Here 12 films with (11-20) faces are compared by their surface energy and mean nearest-neighbour distance, each value calculated with EAM as implemented in LAMMPS.

```
crystal	crystal structure	film	surface energy (J/m²)	mean nearest-neighbour distance (Å)
Al5Ni2(11-20)	R-3m	5.7 Å	1.37	2.510
Al(11-20)	hcp	10.0 Å	0.98	2.795
NiPd(11-20)	WC type	9.3 Å	1.73	2.542
CoAg(11-20)	WC type	5.3 Å	1.31	2.524
CuAg(11-20)	P3m1	6.9 Å	1.09	2.562
NiCu(11-20)	R-3m	7.5 Å	2.78	2.487
AlAg(11-20)	R-3m	7.4 Å	1.13	2.774
AgAu(11-20)	WC type	8.6 Å	1.12	2.747
AgPt(11-20)	R-3m	8.3 Å	1.83	2.655
Ni4PdPt2(11-20)	R3m	4.0 Å	2.19	2.505
AuPt(11-20)	WC type	9.7 Å	1.57	2.677
Ag3Au(11-20)	R-3m	8.8 Å	1.10	2.782
```

Reading down the column, NiCu(11-20) has the highest surface energy, 2.78 J/m², and Al(11-20) the lowest, 0.98 J/m². As a rule, though not without exceptions, a higher surface energy goes with a smaller mean nearest-neighbour distance in this table. Against the tendency, AlAg(11-20) combines a higher surface energy than CuAg(11-20) (1.13 J/m² against 1.09 J/m²) with a mean nearest-neighbour distance that is larger (2.774 Å against 2.562 Å). AgPt(11-20) and Al5Ni2(11-20) do not follow the tendency either. Here AgPt(11-20) has the higher surface energy, at 1.83 J/m² against 1.37 J/m² for Al5Ni2(11-20), while its mean nearest-neighbour distance is larger, with 2.655 Å against 2.510 Å. If only the 4 crystals that contain nickel are taken, the mean surface energy is 2.02 J/m². Without them it is 1.27 J/m².